Data brief: mean nearest-neighbour distance, effective electron mass, minimum direct gap and effective hole mass of crystals of four elements

The table lists the mean nearest-neighbour distance, effective electron mass, minimum direct gap and effective hole mass of 10 crystals of four elements, calculated with PBE+D3(BJ) in VASP.

| crystal | structure | mean nearest-neighbour distance (Å) | electron mass (mₑ) | minimum direct gap (eV) | hole mass (mₑ) |
|---|---|---|---|---|---|
| Hf2TiSnS8 | Cm | 2.4897 | 0.5 | 0.602 | 0.65 |
| Sb2Te2ICl | P3m1 | 2.9887 | 0.2 | 0.611 | 0.59 |
| W3MoTe4Se4 | Pmm2 | 2.5963 | 0.6 | 0.853 | 1.20 |
| Mo4Te3Se2S3 | Pm | 2.4950 | 0.5 | 0.915 | 1.40 |
| HfZnAl2O6 | P-3m1 | 1.8921 | 1.6 | 1.206 | 1.66 |
| Nb2PbAs2O9 | I4/mmm | 2.0282 | 0.5 | 1.278 | 2.00 |
| WMoSe2S2 | P-3m1 | 2.4484 | 0.6 | 1.381 | 1.03 |
| TaReMo2S8 | Imm2 | 2.4002 | 0.8 | 1.496 | 0.71 |
| Ca2CdSnF8 | P4mm | 2.2392 | 0.8 | 3.275 | 3.25 |
| InH4NF4 | I4/mcm | 1.5532 | 0.5 | 4.056 | 1.54 |

In general, the mean nearest-neighbour distance was smaller where the minimum direct gap was larger. TaReMo2S8 (minimum direct gap 1.496 eV, mean nearest-neighbour distance 2.4002 Å) and HfZnAl2O6 (minimum direct gap 1.206 eV, mean nearest-neighbour distance 1.8921 Å) did not fit: the crystal with the larger minimum direct gap had the larger mean nearest-neighbour distance.

A further departure was recorded for W3MoTe4Se4 relative to Hf2TiSnS8. Its minimum direct gap was larger (0.853 eV against 0.602 eV), and its mean nearest-neighbour distance was nevertheless larger (2.5963 Å against 2.4897 Å). Sb2Te2ICl had the largest mean nearest-neighbour distance, at 2.9887 Å, and InH4NF4 the smallest, at 1.5532 Å.